I computed density of states near the Fermi level, mean nearest-neighbour distance, formation energy and density for 11 crystals of four elements with r2SCAN, using the unnamed plane-wave code. The results are in the table.

\begin{tabular}{lrrrrr}
\hline
crystal & structure & DOS within 0.2 eV of the Fermi level (states/eV per atom) & mean nearest-neighbour distance (Å) & formation energy (eV/atom) & density (g/cm³) \\
\hline
Ta2WCN2 & Amm2 & 0.04 & 2.2077 & -0.90 & 15.18 \\
Cd4SnTe2S3 & I4mm & 0.14 & 2.6721 & -0.50 & 6.19 \\
NbW2CN2 & C2 & 0.30 & 2.1924 & -0.59 & 13.24 \\
NbAlWC & P6\_3mc & 0.38 & 2.2986 & -0.33 & 9.49 \\
Ti3NbCN3 & P4mm & 0.39 & 2.1090 & -1.55 & 6.04 \\
Ni2Cu3AgSn2 & Pm & 0.41 & 2.5880 & 0.04 & 9.52 \\
NiAgPd4Sn2 & Pmmm & 0.44 & 2.7775 & -0.30 & 10.87 \\
PdRu3Si3Ge & Pm & 0.44 & 2.4335 & -0.52 & 8.39 \\
HfTaNb2C2 & P3m1 & 0.57 & 2.2105 & -0.66 & 10.86 \\
LaCd2Ru2B & P4/mmm & 0.62 & 2.4702 & -0.19 & 8.69 \\
NbMoSiC & P3m1 & 0.67 & 2.3030 & -0.21 & 7.20 \\
\hline
\end{tabular}

Of all entries, NiAgPd4Sn2 has the largest mean nearest-neighbour distance (2.7775 Å) and Ti3NbCN3 the smallest (2.1090 Å). The mean nearest-neighbour distance and the formation energy tend to rise together in this table. Cd4SnTe2S3 and NbMoSiC go against this. Cd4SnTe2S3 has the larger mean nearest-neighbour distance (2.6721 Å against 2.3030 Å), yet its formation energy is lower: -0.50 eV/atom against -0.21 eV/atom.